The calculations used HSE06 as implemented in the unnamed plane-wave code. They were carried out for 8 crystals of space group Pmc2_1. The table gives the resulting density, density of states near the Fermi level, lattice parameter a and formation energy.

<table>
<tr><th>crystal</th><th>density (g/cm³)</th><th>DOS within 0.2 eV of the Fermi level (states/eV per atom)</th><th>a (Å)</th><th>formation energy (eV/atom)</th></tr>
<tr><td>NiPdSi2</td><td>6.96</td><td>0.2</td><td>3.303</td><td>-0.578</td></tr>
<tr><td>NiIrGe2</td><td>11.48</td><td>0.2</td><td>3.495</td><td>-0.410</td></tr>
<tr><td>NiPdGe2</td><td>8.84</td><td>0.2</td><td>3.412</td><td>-0.447</td></tr>
<tr><td>PdPtSi2</td><td>10.05</td><td>0.2</td><td>3.521</td><td>-0.726</td></tr>
<tr><td>NiPtGe2</td><td>11.27</td><td>0.2</td><td>3.528</td><td>-0.473</td></tr>
<tr><td>NiPtSi2</td><td>9.65</td><td>0.2</td><td>3.420</td><td>-0.668</td></tr>
<tr><td>CoNiSi2</td><td>6.24</td><td>0.2</td><td>3.211</td><td>-0.439</td></tr>
<tr><td>CoNiGe2</td><td>8.45</td><td>0.1</td><td>3.356</td><td>-0.174</td></tr>
</table>

In most pairs of crystals, the one with the larger lattice parameter a also has the higher density. Compare PdPtSi2 with NiIrGe2. PdPtSi2 has the larger lattice parameter a of the two, 3.521 Å against 3.495 Å. Its density is still lower, 10.05 g/cm³ against 11.48 g/cm³. This pair is an exception. The density ranges from 6.24 g/cm³ for CoNiSi2 to 11.48 g/cm³ for NiIrGe2.